**Crystals that contain sulfur: maximum zone-centre phonon frequency without LO shift and volume per atom**

Below are maximum zone-centre phonon frequency without LO shift and volume per atom for 18 crystals that contain sulfur. These are calculated values, obtained with PET-OMat-S in UPET. Mean atomic mass comes from the chemical formula, not from the calculations.

| crystal | structure | max. phonon at Γ, no LO shift (cm⁻¹) | volume per atom (Å³) | mean atomic mass (u) |
|---|---|---|---|---|
| Li12Ga4SO11 | Amm2 | 675 | 11.142 | 20 |
| MnSO4 | Cmcm | 1163 | 12.630 | 25 |
| Ni5S8 | C2/m | 359 | 15.268 | 42 |
| Na3TaS4 | I-43m | 424 | 23.491 | 47 |
| AlInS3 | P6_3/mmc | 431 | 21.090 | 48 |
| MgTiIn2S6 | R3 | 334 | 21.168 | 49 |
| MgZn2Cd2S5 | R3m | 372 | 23.099 | 54 |
| CdGe4S5 | I4/mmm | 227 | 20.303 | 56 |
| Zn2SeS | P3m1 | 282 | 21.901 | 60 |
| Zn5TeSeS3 | R3m | 316 | 22.630 | 63 |
| RbKDy2S4 | C2/m | 267 | 26.971 | 72 |
| Mn2Cd4Se3S3 | P3m1 | 299 | 26.580 | 74 |
| Ba2CeWS6 | P4/mmm | 397 | 26.128 | 79 |
| LuAgS2 | I4_1/amd | 288 | 21.389 | 87 |
| Mg2Hg4SeS5 | P3m1 | 348 | 26.292 | 91 |
| Cd4TeSe2S | P3m1 | 257 | 30.460 | 96 |
| HgPbS2 | P-4m2 | 227 | 31.516 | 118 |
| Hg5TeSe2S2 | Imm2 | 225 | 30.393 | 135 |

HgPbS2 has the largest volume per atom in the table, at 31.516 Å³. Li12Ga4SO11 has the smallest, at 11.142 Å³. Crystals with a higher mean atomic mass mostly have a larger volume per atom as well. An exception: CdGe4S5 has a higher mean atomic mass than Na3TaS4 (56 u against 47 u), yet its volume per atom of 20.303 Å³ is smaller than the 23.491 Å³ of Na3TaS4. Mean volume per atom: 29.400 Å³ for the 3 crystals that contain mercury, 21.617 Å³ for the rest.